Using CP2K 2026.2 at the PBE level, we obtained the Fermi velocity, shear modulus and band gap of 8 crystals that contain antimony, as listed below.

\begin{tabular}{lrrr}
\hline
crystal & mean Fermi velocity (×10⁵ m/s) & shear modulus (GPa) & band gap (eV) \\
\hline
TiNiSb (half-Heusler) & 2.44 & 56.35 & 0.00 \\
MnIrSb (half-Heusler) & 4.21 & 41.83 & 0.00 \\
MnPtSb (half-Heusler) & 6.64 & 30.61 & 0.00 \\
AlSb (Cmcm) & 7.66 & 25.19 & 0.00 \\
SnSb (rock salt) & 13.04 & 24.94 & 0.00 \\
AlInSbN (Pmm2) & 7.29 & 24.53 & 0.00 \\
MgCuSb (half-Heusler) & 6.86 & 16.89 & 0.00 \\
CuPtSb (half-Heusler) & 7.71 & 7.03 & 0.00 \\
\hline
\end{tabular}

With few exceptions, the shear modulus is lower where the Fermi velocity is higher. For AlSb and MgCuSb, the trend does not hold: the Fermi velocity is 7.66 ×10⁵ m/s for AlSb and 6.86 ×10⁵ m/s for MgCuSb, whereas the shear modulus is 25.19 GPa and 16.89 GPa, respectively, so the shear modulus of AlSb is higher. The shear modulus ranges from 7.03 GPa for CuPtSb to 56.35 GPa for TiNiSb.